### Results for crystals that contain oxygen: birefringence and electronic permittivity

The table covers 9 crystals that contain oxygen. Their birefringence and electronic permittivity were obtained from calculations with AM05 in VASP 6.6.1. Before these calculations, all structures were relaxed with r2SCAN. No calculation is involved in the mean atomic mass. It is fixed by the formula.

| crystal | structure | mean atomic mass (u) | birefringence, extraordinary less ordinary index | electronic relative permittivity |
|---|---|---|---|---|
| Ba2SnO4 | I4/mmm | 65.34 | 0.03 | 4.3 |
| SrO | rock salt | 51.81 | 0.00 | 3.8 |
| BaO | rock salt | 76.66 | 0.00 | 4.2 |
| BaSrO2 | P4/mmm | 64.24 | 0.00 | 4.0 |
| BaSr3O4 | Pm-3m | 58.02 | 0.00 | 3.9 |
| AlBiO3 | R3c | 56.79 | −0.08 | 5.9 |
| ScAlSb2O6 | R3m | 41.15 | −0.11 | 4.9 |
| AlSbO3 | R3m | 39.35 | −0.13 | 5.0 |
| TiZn2SnO6 | R3 | 39.33 | −0.18 | 5.3 |

Where the birefringence is higher, the electronic permittivity is usually lower. Compare Ba2SnO4 and SrO: birefringence 0.03 and 0.00, electronic permittivity 4.3 and 3.8. Despite the higher birefringence, Ba2SnO4 has the higher electronic permittivity. AlBiO3 and AlSbO3 also depart from the trend. The birefringence of AlBiO3 is higher, -0.08 compared with -0.13, but its electronic permittivity of 5.9 is higher than the 5.0 of AlSbO3. Of all entries, the electronic permittivity is highest for AlBiO3, at 5.9, and lowest for SrO, at 3.8.